Minimum direct gap and mean nearest-neighbour distance of crystals that contain boron

Below are the minimum direct gap and mean nearest-neighbour distance of 9 crystals that contain boron. None of these numbers are measured. They come from PW91 calculations done in SIESTA 5.4.2. Unlike the other columns, the mean atomic mass does not depend on the calculations. It is given by the formula.

```
crystal   structure  mean atomic mass (u)  minimum direct gap (eV)  mean nearest-neighbour distance (Å)
ScAl2BN4         Pm                    21                     2.58                                 1.78
BPO4            I-4                    18                     7.63                                 1.49
BN         wurtzite                    12                     8.34                                 1.57
AlBP2           R3m                    25                     1.21                                 2.12
AlBN2          P3m1                    16                     5.05                                 1.65
B2PN            R3m                    17                     1.34                                 1.70
BC2N         P222_1                    12                     2.24                                 1.56
AlBPN          P3m1                    21                     1.37                                 1.78
B2SbAs         P3m1                    55                     0.99                                 2.16
```

If you compare mean nearest-neighbour distances and mean atomic masses, the crystals with the larger mean nearest-neighbour distances mostly also have the higher mean atomic masses. BN and BPO4 are a case where the trend breaks. Although BN has the larger mean nearest-neighbour distance, at 1.57 Å versus 1.49 Å, its mean atomic mass is lower, at 12 u versus 18 u. Of all the entries, B2SbAs comes out with the largest mean nearest-neighbour distance (2.16 Å) and BPO4 with the smallest (1.49 Å).